The following table covers 13 crystals of space group P3m1 that contain nitrogen. The shear modulus and longitudinal speed of sound given there were calculated in UPET 0.3.1 with PET-OMat-S.

| crystal | shear modulus (GPa) | longitudinal speed of sound (km/s) |
|---|---|---|
| Al4GaB7N12 | 163.81 | 11.4 |
| ZrTi3Nb2N6 | 128.96 | 8.1 |
| TaCrMo4N6 | 191.94 | 7.7 |
| TiNbRuN3 | 84.83 | 6.9 |
| TiWN | 111.27 | 5.9 |
| ScGaInN3 | 83.61 | 6.7 |
| In6PN5 | 42.22 | 5.0 |
| NbVN2 | 30.19 | 6.6 |
| In3AsPN | 26.90 | 4.3 |
| ZnSnN2 | 62.64 | 5.8 |
| Ti4WCN4 | 150.35 | 8.0 |
| ScAl3Ga2N6 | 92.31 | 8.4 |
| Hf5NbCN5 | 144.96 | 6.0 |

The longitudinal speed of sound and the shear modulus tend to rise together: crystals with a higher longitudinal speed of sound mostly show a higher shear modulus. An exception can be seen in TiNbRuN3, whose longitudinal speed of sound (6.9 km/s) is higher than that of Hf5NbCN5 (6.0 km/s), while its shear modulus (84.83 GPa) is lower than that of Hf5NbCN5 (144.96 GPa).

The longitudinal speed of sound ranges from 4.3 km/s for In3AsPN to 11.4 km/s for Al4GaB7N12. Averaged over the 3 crystals that contain gallium, the longitudinal speed of sound is 8.8 km/s. For the remaining crystals it is 6.4 km/s.